For 12 crystals of three elements, the bulk modulus, density and shear modulus listed here were calculated with PET-MAD-S 1.6, using UPET.

| crystal | bulk modulus (GPa) | density (g/cm³) | shear modulus (GPa) |
|---|---|---|---|
| AlPO4 (I-4) | 28.89 | 2.18 | 24.58 |
| Si12GeC3 (I-4m2) | 113.15 | 2.87 | 71.28 |
| NaZnP (P6_3mc) | 40.65 | 3.02 | 21.47 |
| Al5As4P (Imm2) | 69.92 | 3.45 | 41.35 |
| Y2ClF (R3m) | 53.12 | 4.05 | 26.28 |
| Al3Sb2As (I-4m2) | 55.38 | 4.06 | 31.93 |
| Ca2PbF6 (P-3m1) | 78.95 | 5.00 | 33.12 |
| Y4PSe3 (Pm-3m) | 74.26 | 5.48 | 33.05 |
| MgCd3O4 (Pm-3m) | 147.71 | 7.15 | 61.92 |
| ZrGa2Cu (P4/nmm) | 101.23 | 7.33 | 46.34 |
| NbMo3As4 (Pm) | 145.88 | 8.43 | 75.13 |
| TaAlRu2 (P4/mmm) | 204.32 | 11.62 | 119.55 |

As a rule, the density tends to be higher where the bulk modulus is higher. Against this tendency, Si12GeC3 has a higher bulk modulus than Al3Sb2As (113.15 GPa against 55.38 GPa) but a lower density (2.87 g/cm³ against 4.06 g/cm³). For the 4 crystals that contain phosphorus, the density averages 3.53 g/cm³, whereas the other crystals average 6.31 g/cm³.